# Table of mean nearest-neighbour distance and product of resistivity and mean free path: crystals of space group Pmma

The table below lists the mean nearest-neighbour distance and product of resistivity and mean free path of 9 crystals of space group Pmma, calculated at the r2SCAN level with the unnamed plane-wave code.

```
crystal  mean nearest-neighbour distance (Å)  resistivity × mean free path (×10⁻¹⁶ Ω m²)
TiIn                                   2.899                                      13.134
TiAl                                   2.797                                      12.413
NbIr                                   2.760                                       7.054
IrW                                    2.721                                       7.387
IrMo                                   2.713                                       6.776
AgMo                                   2.672                                       8.293
AlCu                                   2.569                                      15.618
ZnCu                                   2.530                                       7.179
TiNi                                   2.522                                      10.416
```

For this set of crystals, knowing the product of resistivity and mean free path gives little guide to the mean nearest-neighbour distance. Of the crystals listed, TiIn has the largest mean nearest-neighbour distance (2.899 Å) and TiNi the smallest (2.522 Å).